This table covers 7 crystals of space group I4_1/amd. Their minimum direct gaps were obtained from calculations with WC in GPAW. All structures had been relaxed with PBEsol prior to the calculations reported here. Unlike the other columns, the mean atomic mass derives from the formula rather than from the calculations.

```
crystal  mean atomic mass (u)  minimum direct gap (eV)
HfTiSe4                    90                     0.85
HfTiS4                     59                     1.23
BiVO4                      54                     2.44
HfTiO4                     48                     3.60
ScSbO4                     38                     2.17
GeO2                       35                     2.64
ScPO4                      23                     4.92
```

ScPO4 shows the largest minimum direct gap in the table (4.92 eV), while HfTiSe4 shows the smallest minimum direct gap (0.85 eV). Crystals with a larger minimum direct gap generally have a lower mean atomic mass. BiVO4 has a larger minimum direct gap than ScSbO4 (2.44 eV against 2.17 eV), yet its mean atomic mass is higher, at 54 u against 38 u.